### The Poisson's ratio, elastic constant C11 and maximum zone-centre phonon frequency without LO shift of crystals that contain oxygen

This section collects the Poisson's ratio, elastic constant C11 and maximum zone-centre phonon frequency without LO shift of 11 crystals that contain oxygen. Every value was obtained from rigid-ion Morse calculations carried out in LAMMPS 22 Jul 2025.

```
crystal,structure,Poisson's ratio,C11 (GPa),"max. phonon at Γ, no LO shift (cm⁻¹)"
Ba4SrO5,I4/m,0.2795,127,384
SrCaO2,R-3m,0.2689,159,509
SrMgO2,P4/mmm,0.2586,165,585
CaZn5O6,P31m,0.3914,183,689
MgCoO2,R3m,0.3792,183,661
Mg2Zn3O5,R3m,0.3848,207,710
ZrMn2SnO6,R3,0.2745,286,837
LiAlSn2O6,R3,0.3128,315,811
Sc2Sn2O7,Fd-3m,0.2467,343,905
Mg2TiSiO6,R3,0.3057,347,857
SnO2,Pa-3,0.2634,418,774
```

The Poisson's ratio ranges from 0.2467 for Sc2Sn2O7 to 0.3914 for CaZn5O6. Here the elastic constant C11 varies without any evident dependence on the Poisson's ratio. The Poisson's ratio is nearly identical for Ba4SrO5 and ZrMn2SnO6, at 0.2795 and 0.2745, but their elastic constant C11 differs markedly, being 127 GPa and 286 GPa respectively. For the 3 crystals that contain strontium, the Poisson's ratio averages 0.2690. The remaining entries average 0.3198.